Listed here are 7 crystals of space group C2/m together with their effective hole mass, volume per atom and effective electron mass, which were computed with LDA using VASP.

```
crystal    hole mass (mₑ)  volume per atom (Å³)  electron mass (mₑ)
Ge3SnO8             1.293                 9.844                 0.2
Y6InBN8             0.505                14.262                 0.3
AlGaO3              4.029                 9.646                 0.3
Y2Sc2InN5           0.538                12.441                 0.3
Al2O3               3.917                 9.219                 0.4
Hf2SiGeO8           1.659                10.291                 0.4
ScInN2              0.709                11.599                 0.5
```

The volume per atom ranges from 9.219 Å³ for Al2O3 up to 14.262 Å³ for Y6InBN8. There is a general tendency for the volume per atom to be smaller in crystals whose effective hole mass is larger.

The tendency does not hold for every pair. AlGaO3 has the larger effective hole mass (4.029 mₑ against 3.917 mₑ for Al2O3), yet its volume per atom of 9.646 Å³ is larger than that of Al2O3, at 9.219 Å³. Taken separately, the 3 crystals that contain indium average 12.767 Å³ in volume per atom, and the rest average 9.750 Å³.

These results say nothing about whether each of the crystals can be made, and several exist only on paper.